**Mean nearest-neighbour distance and density of crystals of space group C2**

The table covers 17 crystals of space group C2. Its columns give the mean nearest-neighbour distance and density, as calculated with MACE-MPA-0 in MACE. The mean atomic mass comes from the formula alone, not from the calculations.

```json
[
  {"crystal": "BaSrAg4O4", "mean nearest-neighbour distance (Å)": 2.192, "mean atomic mass (u)": 72.04, "density (g/cm³)": 6.21},
  {"crystal": "TiSi2O6", "mean nearest-neighbour distance (Å)": 1.652, "mean atomic mass (u)": 22.23, "density (g/cm³)": 2.42},
  {"crystal": "Zn6Te5S", "mean nearest-neighbour distance (Å)": 2.553, "mean atomic mass (u)": 88.53, "density (g/cm³)": 5.24},
  {"crystal": "HfTi2O6", "mean nearest-neighbour distance (Å)": 1.843, "mean atomic mass (u)": 41.14, "density (g/cm³)": 3.31},
  {"crystal": "Si3Ge5Sn2", "mean nearest-neighbour distance (Å)": 2.462, "mean atomic mass (u)": 68.48, "density (g/cm³)": 4.67},
  {"crystal": "Ti2WSi2Ge4", "mean nearest-neighbour distance (Å)": 2.603, "mean atomic mass (u)": 69.58, "density (g/cm³)": 7.70},
  {"crystal": "Ti4Ni3Si3Ge2", "mean nearest-neighbour distance (Å)": 2.463, "mean atomic mass (u)": 49.76, "density (g/cm³)": 5.82},
  {"crystal": "AgAu2Pt3", "mean nearest-neighbour distance (Å)": 2.815, "mean atomic mass (u)": 181.17, "density (g/cm³)": 18.06},
  {"crystal": "Ga5Sb2AsN2", "mean nearest-neighbour distance (Å)": 2.187, "mean atomic mass (u)": 69.51, "density (g/cm³)": 5.76},
  {"crystal": "MgCdAs2O7", "mean nearest-neighbour distance (Å)": 1.796, "mean atomic mass (u)": 36.23, "density (g/cm³)": 4.46},
  {"crystal": "Sc4Se2SO3", "mean nearest-neighbour distance (Å)": 2.268, "mean atomic mass (u)": 41.78, "density (g/cm³)": 4.09},
  {"crystal": "ZrHfSi2Ge2", "mean nearest-neighbour distance (Å)": 2.699, "mean atomic mass (u)": 78.52, "density (g/cm³)": 7.66},
  {"crystal": "AlGaInSbAs2", "mean nearest-neighbour distance (Å)": 2.560, "mean atomic mass (u)": 80.52, "density (g/cm³)": 4.88},
  {"crystal": "KInP2O7", "mean nearest-neighbour distance (Å)": 1.713, "mean atomic mass (u)": 29.81, "density (g/cm³)": 2.94},
  {"crystal": "Al2Au2SeS3", "mean nearest-neighbour distance (Å)": 2.337, "mean atomic mass (u)": 77.88, "density (g/cm³)": 5.81},
  {"crystal": "Cd4CuAuSn4", "mean nearest-neighbour distance (Å)": 2.764, "mean atomic mass (u)": 118.50, "density (g/cm³)": 8.12},
  {"crystal": "TiSiO4", "mean nearest-neighbour distance (Å)": 1.707, "mean atomic mass (u)": 23.32, "density (g/cm³)": 2.10}
]
```

Crystals with a higher mean atomic mass mostly have a larger mean nearest-neighbour distance as well. Compare BaSrAg4O4 and Ti4Ni3Si3Ge2. The mean atomic mass is 72.04 u for BaSrAg4O4 and 49.76 u for Ti4Ni3Si3Ge2. The mean nearest-neighbour distance is 2.192 Å for BaSrAg4O4 and 2.463 Å for Ti4Ni3Si3Ge2. So BaSrAg4O4 has the higher mean atomic mass but the smaller mean nearest-neighbour distance. AgAu2Pt3 has the largest mean nearest-neighbour distance in the table (2.815 Å). The smallest belongs to TiSi2O6 (1.652 Å).